Films that contain indium: calculated band gap and mean nearest-neighbour distance

The table below lists the band gap and mean nearest-neighbour distance of 9 films that contain indium, which I calculated with r2SCAN in the unnamed code.

```
crystal,crystal structure,film,band gap (eV),mean nearest-neighbour distance (Å)
AlInSbN(11-20),P3m1,3.9 Å,1.87,2.0610
GaInSbN(11-20),R3m,3.9 Å,1.75,2.0924
Al2GaIn2As5(11-20),R3m,8.3 Å,1.48,2.4892
Y3In2N5(11-20),R-3m,3.4 Å,0.85,2.1410
InN(10-10),wurtzite,6.1 Å,0.77,2.0699
In2AuSn2(010),–,"12 Å, In at the surface",0.00,2.8569
Sc3Al2In5N10(010),–,"8 Å, Al at the surface",0.00,2.1080
GaIn(110),CsCl type,12.5 Å,0.00,3.0423
Ca2InN(001),Cmcm,7.5 Å,0.00,2.4949
```

Of all the crystals in the table, GaIn(110) came out with the largest mean nearest-neighbour distance, 3.0423 Å, while AlInSbN(11-20) came out with the smallest mean nearest-neighbour distance, 2.0610 Å. Crystals with a larger mean nearest-neighbour distance mostly had a smaller band gap. One exception was Al2GaIn2As5(11-20): its mean nearest-neighbour distance was larger than that of InN(10-10) (2.4892 Å against 2.0699 Å), yet its band gap was larger (1.48 eV against 0.77 eV). A close pair in mean nearest-neighbour distance was InN(10-10) and Sc3Al2In5N10(010), at 2.0699 Å and 2.1080 Å. Their band gap was not close at all: 0.77 eV and 0.00 eV.